The table covers 13 crystals of space group I-4 that contain selenium. Their density, effective hole mass and band gap were not measured but calculated, using PBEsol as implemented in the unnamed plane-wave code. Unlike the other columns, the mean atomic mass came directly from the formula of each crystal.

<table>
<tr><th>crystal</th><th>mean atomic mass (u)</th><th>density (g/cm³)</th><th>hole mass (mₑ)</th><th>band gap (eV)</th></tr>
<tr><td>CaMgGaAgSe4</td><td>69.7</td><td>4.28</td><td>1.98</td><td>1.3</td></tr>
<tr><td>AlGaHgSe4</td><td>87.6</td><td>5.74</td><td>0.29</td><td>1.3</td></tr>
<tr><td>GaCu2BSe4</td><td>65.4</td><td>5.74</td><td>0.37</td><td>0.9</td></tr>
<tr><td>InCu2BSe4</td><td>71.1</td><td>5.86</td><td>0.19</td><td>0.6</td></tr>
<tr><td>LiAgB2Se4</td><td>56.5</td><td>5.21</td><td>0.80</td><td>1.8</td></tr>
<tr><td>AlAgSiSe4</td><td>68.4</td><td>4.79</td><td>0.97</td><td>1.8</td></tr>
<tr><td>MgAlGaSe4</td><td>62.4</td><td>4.14</td><td>0.64</td><td>2.2</td></tr>
<tr><td>ZnSnPbSe4</td><td>101.0</td><td>5.53</td><td>0.85</td><td>0.5</td></tr>
<tr><td>AlCu2BSe4</td><td>60.1</td><td>5.30</td><td>0.39</td><td>1.4</td></tr>
<tr><td>BeAg2SnSe4</td><td>82.4</td><td>5.75</td><td>0.18</td><td>0.4</td></tr>
<tr><td>MgZnCd2Se4</td><td>78.8</td><td>5.02</td><td>0.26</td><td>1.1</td></tr>
<tr><td>GaCu2BiSe4</td><td>90.2</td><td>6.19</td><td>0.79</td><td>0.7</td></tr>
<tr><td>ZnSiPbSe4</td><td>88.1</td><td>5.19</td><td>0.70</td><td>1.0</td></tr>
</table>

In most pairs of crystals, the one with the higher density had the smaller band gap. An example that did not follow was LiAgB2Se4 against CaMgGaAgSe4. The density was 5.21 g/cm³ for LiAgB2Se4 and 4.28 g/cm³ for CaMgGaAgSe4, yet the band gap of LiAgB2Se4 (1.8 eV) was larger than that of CaMgGaAgSe4 (1.3 eV).